### Volume per atom, formation energy and band gap of crystals that contain zinc

What follows is a table of 12 crystals that contain zinc together with their volume per atom, formation energy and band gap, each value calculated with r2SCAN in the unnamed code.

| crystal | volume per atom (Å³) | formation energy (eV/atom) | band gap (eV) |
|---|---|---|---|
| Zn2SiO4 (I-42d) | 11.31 | -2.2456 | 3.40 |
| ZnPd3O4 (Pm-3n) | 11.50 | -0.6890 | 0.00 |
| TaZn2N3 (Cmc2_1) | 12.58 | -0.6858 | 2.66 |
| BaSrZn2O4 (Amm2) | 14.65 | -2.2770 | 2.75 |
| Ca2Zn5Ni5 (P-3m1) | 14.89 | -0.2192 | 0.00 |
| HfZnPd6 (P4/mmm) | 15.20 | -0.6173 | 0.00 |
| Zn2Al5 (C2/m) | 15.61 | 0.0299 | 0.00 |
| ZnCd2Pt (Pmm2) | 17.28 | -0.2146 | 0.00 |
| Zn4Se3S (Pm-3m) | 18.16 | -0.5529 | 0.00 |
| YZn2 (cubic Laves) | 18.80 | -0.3890 | 0.00 |
| SrMg2ZnIn (I4mm) | 26.02 | -0.2712 | 0.00 |
| Ca2ZnTe3 (P6_322) | 30.02 | -1.2430 | 0.00 |

Of the crystals in the table, Ca2ZnTe3 has the largest volume per atom, at 30.02 Å³, and Zn2SiO4 the smallest volume per atom, at 11.31 Å³. The two properties tend to move in opposite directions: where the band gap is larger, the volume per atom is usually smaller. The comparison between BaSrZn2O4 and ZnPd3O4 departs from this pattern, since BaSrZn2O4 has the larger band gap, 2.75 eV against 0.00 eV, while its volume per atom is larger, 14.65 Å³ against 11.50 Å³. For the 3 entries that contain oxygen, the volume per atom averages 12.49 Å³, compared with 18.73 Å³ for all other entries.